This update covers 13 films that contain arsenic, with the band gap and electron affinity of each calculated with PBE in CP2K 2026.2. All geometries come from an earlier relaxation with PBEsol.

| crystal | crystal structure | film | band gap (eV) | electron affinity (eV) |
|---|---|---|---|---|
| AlGaAsN(11-20) | P3m1 | 5.4 Å | 0.5 | 4.44 |
| Ga2SbAs(11-20) | R3m | 8.3 Å | 0.8 | 3.92 |
| Al2GaAs3(11-20) | P3m1 | 4.0 Å | 1.8 | 3.77 |
| GaAlAs2(11-20) | R3m | 12.1 Å | 0.9 | 4.20 |
| AuAsTe2(11-20) | P3m1 | 4.7 Å | 0.2 | 4.32 |
| Cd2AsBr(11-20) | P3m1 | 4.2 Å | 1.2 | 4.11 |
| LiAsSe2(110) | C2/m | 16.2 Å | 0.3 | 4.72 |
| Ga5Sb3As2(11-20) | R3m | 4.2 Å | 1.1 | 3.69 |
| Ga2InAs2P(100) | I-4m2 | 8.1 Å | 0.9 | 4.01 |
| Al3Ga2As3P2(11-20) | R3m | 7.9 Å | 1.1 | 4.27 |
| AlGaInAs3(010) | Imm2 | 4.1 Å | 1.4 | 3.67 |
| Al2SbAs(11-20) | P3m1 | 6.3 Å | 0.5 | 4.61 |
| AlAuAsBr(010) | Cc | 18.2 Å | 1.7 | 3.58 |

Where the band gap is larger, the electron affinity is usually smaller. A case that breaks the pattern is Al3Ga2As3P2(11-20) next to Ga2SbAs(11-20). Its band gap is larger, 1.1 eV compared with 0.8 eV, and still its electron affinity is larger, 4.27 eV compared with 3.92 eV. The same happens with Al2GaAs3(11-20) and AlGaInAs3(010). At 1.8 eV, Al2GaAs3(11-20) has the larger band gap (1.4 eV for AlGaInAs3(010)), and still its electron affinity of 3.77 eV is larger than the 3.67 eV found for AlGaInAs3(010).